**Comparing mean nearest-neighbour distance, phonon-limited resistivity at 300 K and electron–phonon coupling constant among crystals of three elements**

Here we look at 6 crystals of three elements. Their mean nearest-neighbour distance, phonon-limited resistivity at 300 K and electron–phonon coupling constant, as listed below, are results of calculations with r2SCAN, performed in the unnamed code.

```
crystal           mean nearest-neighbour distance (Å)  resistivity from phonons at 300 K (μΩ cm)  electron–phonon coupling λ
TiAl5Rh (P4/mmm)                               2.5759                                       14.7                       0.357
YAl2Si2 (P-3m1)                                2.5912                                       15.2                       0.275
VWN2 (P-6m2)                                   2.1168                                       16.5                       0.530
PdPtSi2 (Pmc2_1)                               2.4251                                       20.5                       0.410
TaW2N3 (P-62m)                                 2.2002                                       25.4                       0.973
Nb2PtSi2 (Immm)                                2.4803                                       26.6                       0.304
```

The mean nearest-neighbour distance ranges from 2.1168 Å for VWN2 to 2.5912 Å for YAl2Si2. There is a general tendency for the electron–phonon coupling constant to be smaller where the mean nearest-neighbour distance is larger. The trend does not hold for TiAl5Rh and Nb2PtSi2. Although the mean nearest-neighbour distance of TiAl5Rh is larger (2.5759 Å compared with 2.4803 Å), its electron–phonon coupling constant of 0.357 is larger than the 0.304 of Nb2PtSi2.